### Table of density and mean nearest-neighbour distance for crystals that contain copper

For 14 crystals that contain copper, the density and mean nearest-neighbour distance were calculated with MEAM, using LAMMPS, and are collected in the table. Values of mean atomic mass are taken from the formula and were not calculated.

\begin{tabular}{lrrr}
\hline
crystal & mean atomic mass (u) & density (g/cm³) & mean nearest-neighbour distance (Å) \\
\hline
CuPd3 (I4/mmm) & 96 & 11.54 & 2.6827 \\
CuPt (C2) & 129 & 15.75 & 2.6415 \\
CuPt (Amm2) & 129 & 14.93 & 2.5911 \\
CuPt (CsCl type) & 129 & 16.71 & 2.5559 \\
CoCu (Fd-3m) & 61 & 8.76 & 2.5417 \\
NiCu5 (C2/m) & 63 & 8.95 & 2.5339 \\
NiCu2 (Immm) & 62 & 8.95 & 2.5237 \\
NiCu (Fdd2) & 61 & 8.93 & 2.5050 \\
NiCu (Pmma) & 61 & 8.93 & 2.5041 \\
Ni2Cu (CdI2 type) & 60 & 8.95 & 2.5007 \\
Co9Cu5 (P3m1) & 61 & 8.82 & 2.4994 \\
Co3Cu2 (Immm) & 61 & 8.81 & 2.4877 \\
NiCu2 (fluorite) & 62 & 7.57 & 2.3659 \\
Co3Cu5 (P-6m2) & 62 & 7.94 & 2.3479 \\
\hline
\end{tabular}

Of the listed crystals, CuPd3 has the largest mean nearest-neighbour distance, at 2.6827 Å, and Co3Cu5 the smallest, at 2.3479 Å. In general, the mean nearest-neighbour distance is larger where the density is higher. One exception is given by Ni2Cu and CoCu, with values of density of 8.95 g/cm³ and 8.76 g/cm³ and values of mean nearest-neighbour distance of 2.5007 Å and 2.5417 Å. Here the crystal with the higher density, Ni2Cu, has the smaller mean nearest-neighbour distance.